Worked example: volume per atom and density of elemental crystals

Here are 7 elemental crystals together with their volume per atom and density. These values are calculated, not measured: the method is r2SCAN+D4, and the program is GPAW 26.7.0.

```
crystal	volume per atom (Å³)	density (g/cm³)
La (hcp)	37.5	6.1
Y (hcp)	33.2	4.4
Sb (R-3m)	30.8	6.6
Ge (P4_32_12)	20.6	5.9
Ge (I4_1/amd)	18.4	6.6
W (fcc)	16.2	18.9
Re (hcp)	14.6	21.2
```

Comparing the columns, crystals with a larger volume per atom mostly have a lower density. A departure from this is found for La and Y. Although the volume per atom of La is larger (37.5 Å³ versus 33.2 Å³), its density is higher (6.1 g/cm³ versus 4.4 g/cm³). With a mean atomic mass of 138.9 u against 88.9 u for Y, the heavier atoms of La make it the denser crystal, even though each atom has more room.